# Results for crystals that contain chromium: net spin moments per atom

For 12 crystals that contain chromium I calculated the net spin moments per atom with PBE, using GPAW 26.7.0, and the following table sets out the results. Unlike the other values, the mean atomic mass follows from the chemical formula and not from the calculations.

| crystal | structure | net moment per atom (μB) | mean atomic mass (u) |
|---|---|---|---|
| CrCo2ReP2 | Pmn2_1 | 0.49 | 69.7 |
| Zr4Cr2C3N3 | P4mm | 0.40 | 45.6 |
| CrSe2O6 | P2_1/c | 0.22 | 34.0 |
| SrCrPbBiSe6 | F-43m | 0.26 | 103.0 |
| K2CrTlF6 | Fm-3m | 0.30 | 44.9 |
| HfCr2N3 | I4/mmm | 0.93 | 54.1 |
| ZrCrF6 | Fm-3m | 0.50 | 32.2 |
| CrAuSe2 | P-3m1 | 0.77 | 101.7 |
| TiCr3O6 | R3 | 0.20 | 30.0 |
| BaCrO2 | P4/mmm | 0.00 | 55.3 |
| CrRuO3 | R3c | 0.00 | 40.2 |
| TiVCrN3 | P3m1 | 0.40 | 32.1 |

I can make out no clear relation between mean atomic mass and net spin moment per atom in this table. Splitting the table into the 4 crystals that contain oxygen and the rest, I find mean values of net spin moment per atom of 0.11 μB and 0.51 μB. The mean atomic mass hardly separates SrCrPbBiSe6 from CrAuSe2, at 103.0 u and 101.7 u, while the net spin moment per atom does, at 0.26 μB and 0.77 μB.